# The change in volume per atom and gap between filled and empty levels of arsenic-doped crystals

The table below lists the change in volume per atom and gap between filled and empty levels of 8 arsenic-doped crystals, all calculated with r2SCAN+D3(BJ)-ATM in the unnamed code.

| crystal | crystal structure | defect | change in volume (%) | gap between filled and empty levels (eV) |
|---|---|---|---|---|
| TiO2 | Pnma | As-doped, cell of 24 atoms | 5.452 | 0.100 |
| Y2O3 | Ia-3 | As-doped, cell of 40 atoms | 2.589 | 1.101 |
| Zn2PN3 | Cmc2_1 | As-doped, cell of 36 atoms | 1.619 | 2.928 |
| CuPN2 | I-42d | As-doped, cell of 40 atoms | 1.478 | 2.072 |
| ZnCu2SiS4 | Pmn2_1 | As-doped, cell of 32 atoms | 1.113 | 0.026 |
| HgS | zinc blende | As-doped, cell of 54 atoms | 0.487 | 0.000 |
| AlAgSeS | R3m | As-doped, +3% biaxial strain in the (0001) plane, cell of 28 atoms | 0.083 | 0.000 |
| HgSe | R3m | As-doped, −1.2% biaxial strain in the (111) plane, cell of 32 atoms | -0.279 | 0.000 |

Split the table in two. The 3 crystals that contain sulfur average 0.009 eV in gap between filled and empty levels, the others 1.240 eV. Here gap between filled and empty levels and change in volume per atom go hand in hand. Where the gap between filled and empty levels is larger, the change in volume per atom is usually larger too. Not every crystal fits. As-doped Zn2PN3 has a gap between filled and empty levels of 2.928 eV and As-doped TiO2 one of 0.100 eV, so the gap between filled and empty levels of As-doped Zn2PN3 is larger. Yet the change in volume per atom of As-doped Zn2PN3 is smaller: 1.619 % against 5.452 %.